**Calculated formation energy, mean nearest-neighbour distance, maximum zone-centre phonon frequency without LO shift and minimum optical phonon frequency of crystals of four elements**

The formation energy, mean nearest-neighbour distance, maximum zone-centre phonon frequency without LO shift and minimum optical phonon frequency given here for 11 crystals of four elements were obtained by calculation, with MACE-MPA-0 as the method and MACE as the code.

| crystal | formation energy (eV/atom) | mean nearest-neighbour distance (Å) | max. phonon at Γ, no LO shift (cm⁻¹) | min. optical phonon at Γ (cm⁻¹) |
|---|---|---|---|---|
| Sr2TiSnO6 (P4/mmm) | −2.81 | 2.152 | 747 | −212.13 |
| Ca2ZrSnO6 (Fm-3m) | −2.75 | 2.217 | 824 | −229.63 |
| Ba2Al2HgO6 (R-3m) | −2.26 | 1.965 | 822 | −123.67 |
| ZrTiGe2O6 (P4/mmm) | −2.09 | 2.095 | 747 | −265.44 |
| Zr2HfNbN4 (P-6m2) | −1.59 | 2.255 | 616 | 103.15 |
| YAl2InN4 (Pmmm) | −0.67 | 2.231 | 671 | −340.14 |
| Al4As2PN (Cm) | −0.56 | 2.175 | 567 | 84.03 |
| Al3InSb2As2 (Amm2) | −0.25 | 2.574 | 307 | 44.91 |
| Ge2SnTe2Se (Imm2) | −0.20 | 2.827 | 172 | −88.60 |
| Co2Cu3AgSn2 (R3m) | 0.19 | 2.604 | 201 | 14.27 |
| InB6Sb5P2 (R3m) | 0.25 | 2.213 | 572 | 22.12 |

As a broad tendency, the crystals with a higher maximum zone-centre phonon frequency without LO shift are the ones with a lower formation energy, though not in every case. The tendency does not hold for InB6Sb5P2 and Al3InSb2As2. Here the crystal with the higher maximum zone-centre phonon frequency without LO shift is InB6Sb5P2 (572 cm⁻¹ against 307 cm⁻¹), but the formation energy of InB6Sb5P2 (0.25 eV/atom) is higher than that of Al3InSb2As2 (−0.25 eV/atom). Averaged over the 4 crystals that contain oxygen, the formation energy is −2.48 eV/atom. For the rest of the table the mean is −0.40 eV/atom.

Frequencies in the table that carry a negative sign are imaginary frequencies, and their presence shows that this form of the structure is not stable.